For 6 crystals of space group R-3m that contain oxygen, we calculated the minimum optical phonon frequency, lattice parameter a and basal-plane phonon-limited resistivity at 300 K. The calculations used PBEsol and were carried out in the unnamed code.

| crystal | min. optical phonon at Γ (cm⁻¹) | a (Å) | basal-plane phonon-limited resistivity at 300 K (μΩ cm) |
|---|---|---|---|
| CoPtO2 | 161.8 | 2.81 | 3 |
| CoPdO2 | 161.1 | 2.81 | 3 |
| Ti2CO | 246.4 | 3.00 | 11 |
| Hf2CO | 136.7 | 3.23 | 13 |
| PdIrO2 | 136.3 | 3.12 | 14 |
| Sc2AsO | 177.8 | 3.46 | 64 |

There is a clear tendency here. The basal-plane phonon-limited resistivity at 300 K is usually higher when the lattice parameter a is larger. The tendency does not hold for Hf2CO and PdIrO2. Of the two, Hf2CO has the larger lattice parameter a, at 3.23 Å compared with 3.12 Å. But its basal-plane phonon-limited resistivity at 300 K of 13 μΩ cm is lower than the 14 μΩ cm of PdIrO2.